### Calculated formation energy, elastic constant C44, volume per atom and Young's modulus of crystals that contain silicon

For 9 crystals that contain silicon, the formation energy, elastic constant C44, volume per atom and Young's modulus were calculated with PET-OMAD-S using UPET, and the results are gathered in the following table.

```
crystal            formation energy (eV/atom)  C44 (GPa)  volume per atom (Å³)  Young's modulus (GPa)
VWSi2C4 (P3m1)                           0.09      44.05                11.130                 204.24
Si5Ge3 (P-43m)                           0.01      58.62                20.896                 118.27
LaZn3Si2 (P6/mmm)                       −0.21      21.89                17.527                  72.43
SiSn3S8 (R-3m)                          −0.47      30.38                21.602                  71.92
Pt6SiGeSn (P-6)                         −0.45      42.11                15.586                  66.31
Si7SnC8 (F-43m)                         −0.07     187.98                10.994                 353.04
Si4GeSn (I-4m2)                          0.08      45.79                22.520                  95.64
Si2Ge3Sn3 (P3m1)                         0.08      22.83                26.173                  70.58
ZnRu2Si (P4/mmm)                        −0.39     112.95                12.694                 248.88
```

The highest Young's modulus in the table is found for Si7SnC8, namely 353.04 GPa, and the lowest for Pt6SiGeSn, namely 66.31 GPa. On the whole, crystals with a higher Young's modulus also tend to have a higher elastic constant C44, although the tendency is not without exceptions. LaZn3Si2 runs against this tendency: its Young's modulus of 72.43 GPa is higher than that of Pt6SiGeSn (66.31 GPa), yet its elastic constant C44, 21.89 GPa, is lower than the 42.11 GPa found for Pt6SiGeSn. The 4 crystals that contain germanium have a mean Young's modulus of 87.70 GPa, while the remaining ones have a mean of 190.10 GPa.